**Density and mean nearest-neighbour distance across crystals of space group C2/m**

Using VASP 6.6.1 and PBE, the density and mean nearest-neighbour distance were calculated for 8 crystals of space group C2/m, as listed in the table below.

| crystal | density (g/cm³) | mean nearest-neighbour distance (Å) |
|---|---|---|
| Si2Sn | 3.88 | 2.4429 |
| TiO | 4.88 | 2.0463 |
| Y4NbBi2SbSe14 | 5.53 | 2.7453 |
| Cd5SeS4 | 5.97 | 2.7183 |
| Ba2SrCdFe2O6 | 5.98 | 2.1577 |
| Nb4C3N2 | 6.34 | 2.0746 |
| Cu2Pt | 13.36 | 2.5842 |
| CoPt | 15.62 | 2.5927 |

The density does not follow the mean nearest-neighbour distance in any clear way here.